Crystals of space group I4/mmm compared by mean nearest-neighbour distance and density

We calculate the mean nearest-neighbour distance and density of 12 crystals of space group I4/mmm with PBEsol in VASP 6.6.1 and collect the values in the table below.

| crystal | mean nearest-neighbour distance (Å) | density (g/cm³) |
|---|---|---|
| Ti4NbN5 | 2.089 | 6.145 |
| Ce2AuO4 | 2.237 | 9.071 |
| Zn4Bi2O | 2.286 | 8.614 |
| AlGa2Co3 | 2.451 | 8.354 |
| Mn2CoNi12Pd | 2.459 | 9.320 |
| ZrTi2Si2 | 2.521 | 4.956 |
| CeIr2Si2 | 2.547 | 11.682 |
| Ti2W | 2.688 | 9.658 |
| K2PdBr4 | 2.764 | 3.909 |
| InAu3Sb2 | 2.766 | 11.659 |
| Zr2Ag | 2.988 | 7.809 |
| BaCdSb2 | 3.138 | 6.677 |

The mean nearest-neighbour distance and the density show no clear relation in this table. K2PdBr4 and InAu3Sb2 match closely in mean nearest-neighbour distance, 2.764 Å against 2.766 Å, but not in density, 3.909 g/cm³ against 11.659 g/cm³. K2PdBr4 shows the lowest density, 3.909 g/cm³, and CeIr2Si2 the highest, 11.682 g/cm³.